# Maximum shift of a host atom and defect formation energy computed for zinc vacancies in crystals that contain oxygen

The table below lists the maximum shift of a host atom and defect formation energy of 7 zinc vacancies in crystals that contain oxygen, all calculated with PBEsol in VASP 6.6.1.

| crystal | crystal structure | defect | max. shift of a host atom (Å) | defect formation energy (eV) |
|---|---|---|---|---|
| Zn5CdO6 | R3 | Zn vacancy (site 3 of 3), cell of 23 atoms | 0.50 | 5.490 |
| Mg2Zn2CdO5 | R3m | Zn vacancy (site 1 of 2), cell of 29 atoms | 0.38 | 5.828 |
| MgZnCd2O4 | P3m1 | Zn vacancy, cell of 31 atoms | 0.25 | 5.710 |
| Mg2Zn3O5 | Imm2 | Zn vacancy (site 1 of 2), cell of 29 atoms | 0.24 | 6.083 |
| ZnCdO2 | P3m1 | Zn vacancy (site 1 of 2), cell of 31 atoms | 0.22 | 5.661 |
| Mg2ZnCdO4 | P3m1 | Zn vacancy, cell of 31 atoms | 0.22 | 5.791 |
| MgZn4O5 | Imm2 | Zn vacancy (site 2 of 2), cell of 29 atoms | 0.21 | 5.635 |

Sorting the crystals by defect formation energy gives no clear ordering of the maximum shift of a host atom. The maximum shift of a host atom is largest for the Zn vacancy in Zn5CdO6 (0.50 Å) and smallest for the Zn vacancy in MgZn4O5 (0.21 Å).

The defects here carry no charge, and their energies assume exchange of atoms with the pure elements.